The distance to the site's neighbours and change in volume per atom of 15 point defects in crystals that contain germanium were calculated with PET-OMAD-S in UPET and are listed below.

\begin{tabular}{lrrrr}
\hline
crystal & crystal structure & defect & mean distance to neighbours (Å) & change in volume (\%) \\
\hline
Si3Ge5Sn2 & R3m & As-doped, cell of 30 atoms & 2.5587 & 0.5 \\
Pt4Si3Ge & P2\_1/m & 12.5\% Ag & 2.7405 & 1.4 \\
YCo2Ge2 & I4/mmm & In-doped, cell of 25 atoms & 2.5038 & 2.3 \\
Ge3SnC4 & Pm & Ga-doped, cell of 32 atoms & 2.0428 & 0.2 \\
SiGeC & C2/m & 25\% Ga & 2.0051 & 0.3 \\
GeSnO4 & Cmmm & Al-doped, cell of 24 atoms & 1.9368 & -0.1 \\
GeSn2C & P-4m2 & In-doped, cell of 32 atoms & 2.4428 & -0.3 \\
TiPdGe & P-62m & Sn-doped, cell of 27 atoms & 2.6872 & 2.1 \\
Si7GeSn2 & Cm & 3.57\% B & 2.1587 & -2.3 \\
Ni3Ge & Cu3Au type & 12.5\% Ga & 2.4987 & 0.0 \\
SiGe & R3m & 20\% Ga & 2.4300 & 1.5 \\
Ge3Sn3N8 & Imm2 & Sb-doped, cell of 28 atoms & 2.0852 & 2.5 \\
Si2GeC & P6\_3mc & B-doped, cell of 32 atoms & 2.0335 & 0.7 \\
NaGe3P3 & Pmc2\_1 & Li-doped, cell of 28 atoms & 2.9169 & -2.9 \\
Mo3Ge & Pm-3n & 16.7\% W & 2.8525 & 0.4 \\
\hline
\end{tabular}

Of all entries, Sb-doped Ge3Sn3N8 has the largest change in volume per atom and Li-doped NaGe3P3 the smallest: 2.5 % and -2.9 %. The distance to the site's neighbours does not follow the change in volume per atom in any clear way.